### Density and volume per atom in a set of crystals of space group I4/mmm

The following table gives the density and volume per atom for 14 crystals of space group I4/mmm. The values are results of PBEsol calculations run in VASP 6.6.1. Unlike the other columns, the mean atomic mass is derived from the formula alone and not from the calculations.

```
crystal   density (g/cm³)  volume per atom (Å³)  mean atomic mass (u)
Be                   1.90                   7.9                   9.0
ScRu3                9.80                  14.8                  87.0
Al2Cu                4.14                  15.7                  39.2
Al                   2.77                  16.2                  27.0
CaPd2As2             7.20                  18.6                  80.6
As                   6.60                  18.8                  74.9
SrPd2As2             7.70                  19.4                  90.1
Li3Mg5               1.43                  20.7                  17.8
BaPd2As2             7.99                  20.8                 100.0
MgAu2Se2             9.12                  21.0                 115.2
PtSb2               10.98                  22.1                 146.2
GaSb3                7.45                  24.2                 108.8
Tl                  11.98                  28.3                 204.4
Bi                  11.52                  30.1                 209.0
```

The largest volume per atom in the table belongs to Bi (30.1 Å³), whereas the smallest volume per atom is found for Be (7.9 Å³). As a rule, though not without exceptions, a larger volume per atom is accompanied by a higher mean atomic mass. Against this tendency, Li3Mg5 has a larger volume per atom than ScRu3 (20.7 Å³ and 14.8 Å³) but a lower mean atomic mass (17.8 u and 87.0 u). A similar volume per atom does not imply a similar mean atomic mass. For Li3Mg5 and BaPd2As2, the volume per atom is 20.7 Å³ and 20.8 Å³, respectively, while the mean atomic mass is 17.8 u and 100.0 u.